**Table of minimum direct gap and mean nearest-neighbour distance: films with (110) faces that contain germanium**

Using the unnamed code, the minimum direct gap and mean nearest-neighbour distance of 7 films with (110) faces that contain germanium were calculated with PBE. The results are set out in the table below.

```
crystal       crystal structure    film  minimum direct gap (eV)  mean nearest-neighbour distance (Å)
SiGeO4(110)              C222_1  10.2 Å                      4.1                               1.6669
NaGe2N3(110)             Cmc2_1  10.1 Å                      2.1                               1.9133
ZrGeTe4(110)             Cmc2_1   3.9 Å                      1.2                               2.7010
GeO2(110)                rutile  15.9 Å                      1.2                               1.8760
ZnGeP2(110)               I-42d   7.8 Å                      1.1                               2.3206
Si2GeC(110)              Pmc2_1   9.0 Å                      0.9                               1.9901
CaMgGe(110)        half-Heusler   9.6 Å                      0.7                               2.8439
```

No crystal in the table exceeds SiGeO4(110) in minimum direct gap, which reaches 4.1 eV there, and none falls below CaMgGe(110), at 0.7 eV. Crystals with a larger mean nearest-neighbour distance mostly have a smaller minimum direct gap. An exception is ZrGeTe4(110): its mean nearest-neighbour distance is larger than that of Si2GeC(110) (2.7010 Å against 1.9901 Å), yet its minimum direct gap is larger (1.2 eV against 0.9 eV).